For 10 crystals of space group P4mm I calculated the maximum atomic spin moments with LDA, using FLEUR MaX-R8.1. The results are in the table. The geometries come from an earlier relaxation with PBE. The mean atomic mass in the table is not a calculated result. It follows from the formula.

\begin{tabular}{lrr}
\hline
crystal & mean atomic mass (u) & max. spin moment of an atom (μB) \\
\hline
Ga2Fe3Co3Ir2 & 86.8 & 2.821 \\
CoCu2Ag3 & 84.9 & 1.558 \\
CoNi2Cu4Pt & 78.2 & 1.591 \\
CeYCu4Si2Ge2 & 68.5 & 0.368 \\
Mn6ZnHgCN & 62.2 & 2.581 \\
MnFe2Ni8Pd & 61.9 & 3.111 \\
CrGaFeCu & 60.3 & 2.685 \\
FeCo2Ni & 58.1 & 2.501 \\
Ti4CoNiCu2 & 54.5 & 0.602 \\
Mn2Al2GaSi & 43.6 & 1.836 \\
\hline
\end{tabular}

The maximum atomic spin moment and the mean atomic mass do not appear to be related in any clear way here.